**Calculated values of change in volume per atom, substitution energy and distance to the site's neighbours for selenium-doped crystals**

The change in volume per atom, substitution energy and distance to the site's neighbours shown in the table for 14 selenium-doped crystals are not measured but computed, using PBE+D3(BJ) as implemented in the unnamed plane-wave code.

```
crystal   crystal structure                                                                defect  change in volume (%)  substitution energy (eV)  mean distance to neighbours (Å)
HfTiCl8                  P2                                            Se-doped, cell of 30 atoms                 0.143                       2.6                             2.66
HfNbSnS6               P3m1                                            Se-doped, cell of 36 atoms                 0.562                       0.4                             2.64
TaS3                 P2_1/m                                            Se-doped, cell of 48 atoms                 0.594                       0.6                             2.66
SbI3Cl8                 P-1                                            Se-doped, cell of 36 atoms                 0.245                       1.4                             2.48
ZrPCl                  P3m1  Se-doped, +2.4% biaxial strain in the (0001) plane, cell of 27 atoms                −1.351                       1.6                             2.73
Nb2WMoS8               Pmm2                                            Se-doped, cell of 24 atoms                 0.882                       0.5                             2.56
Cd2BrCl3               P3m1                                            Se-doped, cell of 24 atoms                −0.365                       2.4                             2.72
Bi4Te3                 R-3m                                            Se-doped, cell of 28 atoms                −0.886                      −0.2                             2.92
CaCl2                  R-3m                                            Se-doped, cell of 48 atoms                −0.404                       3.6                             3.02
Au2IBr                 Amm2                                            Se-doped, cell of 32 atoms                −1.317                       1.0                             2.49
TiPdMoS6                 Cm                                            Se-doped, cell of 45 atoms                 0.481                       0.3                             2.61
WS2                     R3m                                            Se-doped, cell of 36 atoms                 0.646                       0.6                             2.53
Zr3Te5S                P3m1                                            Se-doped, cell of 36 atoms                −0.435                      −0.6                             2.68
WMoTe4               P2_1/m                                            Se-doped, cell of 24 atoms                −0.753                      −0.6                             2.54
```

A mean substitution energy of 2.3 eV is found for the 5 crystals that contain chlorine, against 0.2 eV for all the rest. Comparing the substitution energy with the distance to the site's neighbours across the table, we find no consistent pattern connecting them.

Each defect here is neutral, and its energy is calculated for atoms exchanged with the pure elements.